Calculated values of change in volume per atom and substitution energy across silicon-doped crystals that contain nitrogen

The table lists the change in volume per atom and substitution energy of 14 silicon-doped crystals that contain nitrogen. We calculate all values with PBE in the unnamed code.

```json
[
  {"crystal": "Ga6SbAs3PN", "crystal structure": "Cm", "defect": "Si-doped, cell of 48 atoms", "change in volume (%)": -0.333, "substitution energy (eV)": 1.051},
  {"crystal": "Sc4AlInN6", "crystal structure": "C2", "defect": "Si-doped, cell of 48 atoms", "change in volume (%)": 3.867, "substitution energy (eV)": 6.255},
  {"crystal": "AlGa5N6", "crystal structure": "Cm", "defect": "Si-doped, cell of 48 atoms", "change in volume (%)": -0.029, "substitution energy (eV)": 0.039},
  {"crystal": "AlGaInN3", "crystal structure": "Cm", "defect": "Si-doped, cell of 36 atoms", "change in volume (%)": -2.103, "substitution energy (eV)": -1.622},
  {"crystal": "GaInSbN", "crystal structure": "R3m", "defect": "Si-doped, cell of 28 atoms", "change in volume (%)": 0.100, "substitution energy (eV)": -0.118},
  {"crystal": "Ti4SN4O", "crystal structure": "Cm", "defect": "Si-doped, cell of 30 atoms", "change in volume (%)": -9.039, "substitution energy (eV)": 1.882},
  {"crystal": "B2PN", "crystal structure": "P3m1", "defect": "Si-doped, cell of 36 atoms", "change in volume (%)": -0.111, "substitution energy (eV)": 1.569},
  {"crystal": "AlN", "crystal structure": "zinc blende", "defect": "Si-doped, cell of 54 atoms", "change in volume (%)": 3.409, "substitution energy (eV)": 8.379},
  {"crystal": "AlGaPN", "crystal structure": "R3m", "defect": "Si-doped, cell of 28 atoms", "change in volume (%)": 0.106, "substitution energy (eV)": 2.125},
  {"crystal": "Al3BN4", "crystal structure": "Cmc2_1", "defect": "Si-doped, cell of 64 atoms", "change in volume (%)": 1.365, "substitution energy (eV)": 0.893},
  {"crystal": "BN", "crystal structure": "zinc blende", "defect": "Si-doped, cell of 54 atoms", "change in volume (%)": 2.324, "substitution energy (eV)": 5.110},
  {"crystal": "Y2ScInN4", "crystal structure": "I-4m2", "defect": "Si-doped, cell of 32 atoms", "change in volume (%)": 4.760, "substitution energy (eV)": 5.055},
  {"crystal": "Mg3BN3", "crystal structure": "P6_3/mmc", "defect": "Si-doped, cell of 56 atoms", "change in volume (%)": 1.188, "substitution energy (eV)": 2.675},
  {"crystal": "Y2ScAlN4", "crystal structure": "R-3m", "defect": "Si-doped, cell of 32 atoms", "change in volume (%)": 8.356, "substitution energy (eV)": 3.210}
]
```

The substitution energy and the change in volume per atom follow a common trend: where the substitution energy is higher, the change in volume per atom is usually larger too. Compared with Si-doped GaInSbN, Si-doped Ti4SN4O has a higher substitution energy (1.882 eV against -0.118 eV), yet a smaller change in volume per atom (-9.039 % against 0.100 %), contrary to the trend. The trend also fails for Si-doped AlN relative to Si-doped Y2ScAlN4. For Si-doped AlN we obtain a substitution energy of 8.379 eV and a change in volume per atom of 3.409 %, and for Si-doped Y2ScAlN4 the values are 3.210 eV and 8.356 %. Thus Si-doped AlN has the higher substitution energy but the smaller change in volume per atom. The substitution energy ranges from -1.622 eV for Si-doped AlGaInN3 to 8.379 eV for Si-doped AlN. The 5 crystals that contain gallium have a mean substitution energy of 0.295 eV, and the remaining ones a mean substitution energy of 3.892 eV.